**Calculated mean nearest-neighbour distance and density of crystals of 5 elements**

We calculated the mean nearest-neighbour distance and density of 9 crystals of 5 elements. The calculations used PET-OMat-S and were run in UPET 0.3.1. The calculations do not give the mean atomic mass. It is derived from the formula of each crystal.

| crystal | structure | mean nearest-neighbour distance (Å) | density (g/cm³) | mean atomic mass (u) |
|---|---|---|---|---|
| NaLi3ScNbN4 | Pm | 2.069 | 3.4 | 23.77 |
| AlGaIn2As2N2 | Pmm2 | 2.180 | 5.5 | 63.03 |
| Y2Sc2Ga2InN7 | Imm2 | 2.224 | 6.0 | 44.29 |
| TaWMo2CN3 | P3m1 | 2.170 | 12.1 | 76.34 |
| SrZrTiFeO6 | F-43m | 2.141 | 4.8 | 37.86 |
| Y4Ti2MnCuO12 | P-1 | 2.026 | 5.4 | 38.09 |
| Na3MnAsCO7 | P2_1/m | 1.770 | 3.1 | 24.83 |
| MgHfCdGeO6 | R3 | 1.990 | 7.0 | 48.38 |
| NaTiSnBiO6 | R3 | 2.079 | 6.5 | 49.45 |

The density and the mean atomic mass tend to rise together. A higher density usually comes with a higher mean atomic mass. Compare MgHfCdGeO6 with AlGaIn2As2N2. The density is 7.0 g/cm³ for MgHfCdGeO6 and 5.5 g/cm³ for AlGaIn2As2N2. The mean atomic mass is 48.38 u for MgHfCdGeO6 and 63.03 u for AlGaIn2As2N2, so it is lower for the crystal with the higher density.

The lower density of AlGaIn2As2N2 comes from the room its atoms take up. Its volume per atom is 19.098 Å³, against 11.403 Å³ for MgHfCdGeO6. This outweighs the higher atomic mass of AlGaIn2As2N2. Of the crystals in the table, 3 contain sodium. They average 4.3 g/cm³ in density. The remaining crystals average 6.8 g/cm³. The density ranges from 3.1 g/cm³ for Na3MnAsCO7 to 12.1 g/cm³ for TaWMo2CN3.